This table gives the band gap, volume per atom and density of 12 crystals of space group Pna2_1. The values come from PBEsol calculations run in VASP. Unlike the other columns, the mean atomic mass is fixed by the formula.

```
crystal,mean atomic mass (u),band gap (eV),volume per atom (Å³),density (g/cm³)
LiInSe2,69.9,1.7,25.93,4.479
LiGaSe2,58.7,2.2,23.13,4.211
CdP2,58.1,1.4,22.90,4.215
ZnSnN2,53.0,0.1,13.41,6.566
SbO2,51.3,2.0,12.99,6.551
LiAlSe2,48.0,3.0,23.01,3.461
LiInS2,46.5,2.2,22.46,3.436
AlAgO2,41.7,0.8,12.56,5.516
CdTiO3,41.7,2.4,10.98,6.300
MgCl2,31.7,5.1,28.78,1.831
GaAlN2,31.2,3.0,10.91,4.745
ZnSiN2,30.4,3.4,10.28,4.906
```

The largest volume per atom in the table belongs to MgCl2, at 28.78 Å³. The smallest belongs to ZnSiN2, at 10.28 Å³. As a rule, a larger volume per atom comes with a lower density. The trend is clear but not strict. Against the trend, the density of LiInSe2 is higher than that of LiInS2, at 4.479 g/cm³ against 3.436 g/cm³. This holds although the volume per atom of LiInSe2 is larger, at 25.93 Å³ against 22.46 Å³. LiInSe2 is denser than LiInS2. Its volume per atom is larger. Its atoms weigh 69.9 u on average, those of LiInS2 only 46.5 u. That difference in mass explains the density fully. In the series LiAlSe2 23.01 Å³, LiGaSe2 23.13 Å³, LiInSe2 25.93 Å³, only one element changes, moving down its group. The volume per atom increases every time.